Calculations with PBEsol, carried out in GPAW, provide the ionisation energy, surface energy, band gap and electron affinity of the 8 films that contain tellurium listed below.

```
crystal          crystal structure    film  ionisation energy (eV)  surface energy (J/m²)  band gap (eV)  electron affinity (eV)
Pb4TeSe2S(100)              I4/mmm  12.3 Å                    4.22                  0.268           0.68                    3.54
SnPbTeSe(11-20)                R3m   8.8 Å                    4.61                  0.324           0.71                    3.90
Te8Se(100)                      C2  14.8 Å                    4.73                  0.205           0.51                    4.22
Tl2FeGeTe4(100)              I-42m   8.2 Å                    4.84                  0.196           0.28                    4.56
Pb3TeSe2(110)                 P2/m   7.6 Å                    4.86                  0.409           0.68                    4.18
ZnTe(11-20)               wurtzite   8.5 Å                    5.36                  0.366           2.19                    3.17
AgInTe2(11-20)                R-3m   4.2 Å                    5.37                  0.256           1.74                    3.63
BaAl2Te4(100)                 I422  12.7 Å                    5.42                  0.218           1.80                    3.62
```

The electron affinity tends to decrease as the band gap increases. Crystals whose band gap is larger mostly show a smaller electron affinity. This does not hold for AgInTe2(11-20) and Pb4TeSe2S(100). The band gap is 1.74 eV for AgInTe2(11-20) and 0.68 eV for Pb4TeSe2S(100), whereas the electron affinity is 3.63 eV for AgInTe2(11-20) and 3.54 eV for Pb4TeSe2S(100), so that the electron affinity of AgInTe2(11-20) is larger. Averaged over the 4 crystals that contain selenium, the band gap is 0.65 eV. For the others, the average is 1.50 eV.